Below are the minimum direct gap and surface energy of 14 films that contain gallium. Each value comes from a PBEsol calculation carried out in Quantum ESPRESSO.

| crystal | crystal structure | film | minimum direct gap (eV) | surface energy (J/m²) |
|---|---|---|---|---|
| AlGaO3(0001) | R-3 | 4.4 Å | 2.85 | 1.214 |
| Ga2O3(10-11) | R-3c | 6.2 Å | 2.81 | 0.812 |
| Al3Ga2AsP4(11-20) | R3m | 3.9 Å | 2.08 | 0.732 |
| NbGaO4(010) | Cmmm | 10.0 Å | 1.68 | 0.364 |
| GaIn4As5(11-20) | R3m | 4.2 Å | 1.63 | 0.451 |
| AlGa2In2P5(010) | Imm2 | 4.0 Å | 1.60 | 0.657 |
| Al2Ga2P3Cl3(100) | C2 | 10.2 Å | 1.49 | 0.492 |
| GaIn2P3(100) | Imm2 | 8.1 Å | 1.34 | 0.712 |
| Ga2SbP(11-20) | P3m1 | 8.1 Å | 1.32 | 0.448 |
| GaInBiSb(11-20) | R3m | 4.5 Å | 1.15 | 0.329 |
| GaInAsP(010) | Pm | 6.1 Å | 0.60 | 0.698 |
| Ga2In2SbAs3(010) | Cm | 6.3 Å | 0.49 | 0.518 |
| Al3Ga3Sb2As3P(010) | Cm | 6.1 Å | 0.47 | 0.720 |
| Al3Ga2As5(11-20) | R3m | 6.0 Å | 0.37 | 0.805 |

For these crystals, there is no evident connection between the surface energy and the minimum direct gap.